# Data on sheets that contain chlorine: minimum direct gap, ionisation energy and electron affinity

For 8 sheets that contain chlorine, the minimum direct gap, ionisation energy and electron affinity given here were obtained from HSE06@PBE calculations carried out with GPAW 26.7.0. The geometries were taken from an earlier relaxation with rev-vdW-DF2.

| crystal | form | minimum direct gap (eV) | ionisation energy (eV) | electron affinity (eV) |
|---|---|---|---|---|
| WCl2O2 | 2 layers | 3.3 | 9.0 | 5.7 |
| GeSnPCl | 2 layers | 1.7 | 5.8 | 4.4 |
| Ge2NCl | single layer | 1.7 | 5.7 | 4.3 |
| PbCl2 | turned 180°, Cl over Cl | 4.4 | 8.0 | 4.0 |
| CdSnCl4 | single layer | 4.4 | 7.3 | 3.4 |
| ZnCl2 | single layer | 6.1 | 8.9 | 2.8 |
| MgCl2 | 3 layers | 7.1 | 9.1 | 2.0 |
| CaCl2 | 2 layers | 7.3 | 9.0 | 1.8 |

In general, a larger minimum direct gap goes along with a smaller electron affinity in this set. The tendency does not hold for every pair. WCl2O2 has the larger minimum direct gap (3.3 eV against 1.7 eV for Ge2NCl), yet its electron affinity of 5.7 eV is larger than that of Ge2NCl, at 4.3 eV.